# Calculated values of electron affinity, band gap and ionisation energy for films that contain indium

We calculate the electron affinity, band gap and ionisation energy of 13 films that contain indium with PBEsol in SIESTA 5.4.2, and the table below gives the results. We relax the crystal structures with r2SCAN before these calculations.

```
crystal              crystal structure    film  electron affinity (eV)  band gap (eV)  ionisation energy (eV)
TaInO4(001)                       P2/c   7.8 Å                    3.96            2.5                     6.5
ScInO3(11-20)                     P3m1   6.7 Å                    3.19            2.0                     5.2
AlGaIn2P4(010)                      Cm   4.0 Å                    3.59            2.0                     5.6
GaInP2(11-20)                      R3m   4.0 Å                    3.52            1.9                     5.4
In3AsPN(11-20)                    P3m1   4.0 Å                    3.66            1.6                     5.3
AlGaInAs3(11-20)                  P3m1   8.3 Å                    3.90            1.2                     5.1
GaIn4As5(11-20)                    R3m   8.5 Å                    3.92            1.0                     4.9
InAgSe2(110)                     I-42d  13.1 Å                    4.63            0.9                     5.5
InN(10-10)                    wurtzite   6.1 Å                    4.38            0.8                     5.2
AlGaIn4N6(010)                      Cm  10.2 Å                    4.31            0.7                     5.1
Ga2InSb3(010)                     Imm2  13.5 Å                    3.84            0.6                     4.4
Sc2AlIn3N6(010)                   C2/m   9.6 Å                    3.36            0.4                     3.8
Ga2In3Sb2As3(11-20)                R3m   6.5 Å                    4.45            0.4                     4.8
```

- In most cases, a higher ionisation energy goes with a larger band gap.
- The tendency does not hold for InAgSe2(110) and ScInO3(11-20). Although InAgSe2(110) has the higher ionisation energy of the two, 5.5 eV against 5.2 eV, its band gap of 0.9 eV is smaller than the 2.0 eV of ScInO3(11-20).
- Likewise, InN(10-10) shows the higher ionisation energy (5.2 eV, compared with 5.1 eV for AlGaInAs3(11-20)), while its band gap is smaller: 0.8 eV against 1.2 eV for AlGaInAs3(11-20).
- Among the crystals that contain phosphorus, 3 in all, the mean band gap is 1.8 eV. For the rest it is 1.1 eV.
- With almost equal ionisation energy, 5.4 eV for GaInP2(11-20) and 5.5 eV for InAgSe2(110), the two crystals still differ clearly in band gap (1.9 eV and 0.9 eV).